Calculations with PBEsol in VASP 6.6.1 give the outward shift of the neighbours and defect formation energy for the 8 hydrogen vacancies in the table below.

| crystal | crystal structure | defect | mean outward shift of neighbours (Å) | defect formation energy (eV) |
|---|---|---|---|---|
| NaHS | P2_1/m | H vacancy, cell of 35 atoms | 0.01 | 1.653 |
| LiH | rock salt | H vacancy, cell of 53 atoms | 0.05 | 0.575 |
| CdGeH2O4 | Pm | H vacancy (site 2 of 2), cell of 31 atoms | 0.11 | 2.684 |
| AlHO2 | Pmn2_1 | H vacancy, cell of 31 atoms | 0.02 | 2.852 |
| V2H | I4_1/amd | H vacancy, cell of 23 atoms | −0.10 | 0.176 |
| NaH2N | Fddd | H vacancy, cell of 31 atoms | 0.04 | 2.588 |
| InBiH6 | P4/mmm | H vacancy (next to 2 In), cell of 31 atoms | 0.24 | −0.273 |
| Ba2H3NO6 | P-62m | H vacancy, cell of 23 atoms | 0.16 | 3.058 |

The outward shift of the neighbours is largest for the H vacancy in InBiH6, at 0.24 Å, and smallest for the H vacancy in V2H, at −0.10 Å. The defect formation energy and the outward shift of the neighbours do not appear to be related in any clear way here.

All defects here are neutral. Their energies are given for atoms exchanged with the pure elements.